The table below lists the maximum gap near the Fermi level and maximum shift of a host atom of 9 point defects in crystals that contain silicon, as calculated with GFN1-xTB in tblite.

```
crystal,crystal structure,defect,max. gap near the Fermi level (eV),max. shift of a host atom (Å)
SiC,P6_3mc,"C-on-Si antisite (site 1 of 2), +4.5% biaxial strain in the (0001) plane, cell of 32 atoms",2.358,0.26
Si4Ge,R-3m,"Si-on-Ge antisite, cell of 30 atoms",0.526,0.05
Si2Ge,I-4m2,"Ge-on-Si antisite (next to 4 Si), cell of 30 atoms",0.357,0.05
Si4SnC5,R3m,"Si-on-Sn antisite, cell of 40 atoms",1.871,0.24
SiGe4,C2/m,"Si-on-Ge antisite (site 4 of 4), cell of 30 atoms",0.306,0.03
SiGe,zinc blende,"Ge interstitial, cell of 33 atoms",0.421,0.08
Si4PbC5,R3m,"Pb interstitial, cell of 31 atoms",1.034,1.53
Si7SnC8,Pm,"H interstitial, cell of 33 atoms",1.196,0.51
Si7Ge3,Cm,"Ge-on-Si antisite (site 7 of 7), cell of 30 atoms",0.409,0.05
```

A general tendency may be observed here: the larger the maximum gap near the Fermi level, the larger, as a rule, the maximum shift of a host atom. One exception is the C-on-Si antisite in SiC. Its maximum gap near the Fermi level of 2.358 eV exceeds the 1.034 eV of the Pb interstitial in Si4PbC5, while its maximum shift of a host atom, at 0.26 Å, is smaller than that of the Pb interstitial in Si4PbC5, at 1.53 Å.